### Density and mean nearest-neighbour distance in crystals that contain oxygen

Below you find the density and mean nearest-neighbour distance of 11 crystals that contain oxygen. None of these values were measured. They were calculated with MACE-MPA-0 in MACE. The average atomic mass is given for reference. It follows from the formula of each crystal.

| crystal | structure | mean atomic mass (u) | density (g/cm³) | mean nearest-neighbour distance (Å) |
|---|---|---|---|---|
| TiSiO4 | Cc | 23 | 1.99 | 1.662 |
| Sc2Al4GaInO12 | P1 | 29 | 4.17 | 1.839 |
| RbClO3 | R3m | 34 | 2.82 | 1.816 |
| GeNi2O4 | spinel | 36 | 5.82 | 1.885 |
| LaB2BrO4 | P-1 | 38 | 4.35 | 1.680 |
| Sr3Co2O6 | R-3c | 43 | 5.52 | 2.111 |
| Ta3VO10 | Pm | 54 | 6.50 | 1.914 |
| Mg2Pt3O8 | R-3m | 59 | 8.09 | 2.055 |
| MnBiO3 | R3m | 62 | 7.84 | 2.041 |
| Ba2BiSbO6 | P4/mmm | 70 | 7.02 | 2.306 |
| RbLaAu4O8 | I-4 | 81 | 8.94 | 2.123 |

There is a tendency in the table. Crystals with a higher mean atomic mass generally show a larger mean nearest-neighbour distance. It holds for most crystals, but not necessarily for all. Here is one exception. The mean atomic mass of LaB2BrO4 is 38 u, and that of Sc2Al4GaInO12 is 29 u. So LaB2BrO4 has the higher mean atomic mass. But the mean nearest-neighbour distance of LaB2BrO4 is smaller: 1.680 Å, compared with 1.839 Å for Sc2Al4GaInO12.

Likewise, MnBiO3 and Sr3Co2O6 do not fit the tendency. The mean atomic mass of MnBiO3, 62 u, is higher than the 43 u of Sr3Co2O6. Even so, MnBiO3 has the smaller mean nearest-neighbour distance. Its value is 2.041 Å, while Sr3Co2O6 has 2.111 Å. Which crystal has the largest mean nearest-neighbour distance? The answer is Ba2BiSbO6, with 2.306 Å. The smallest mean nearest-neighbour distance is found for TiSiO4, with 1.662 Å.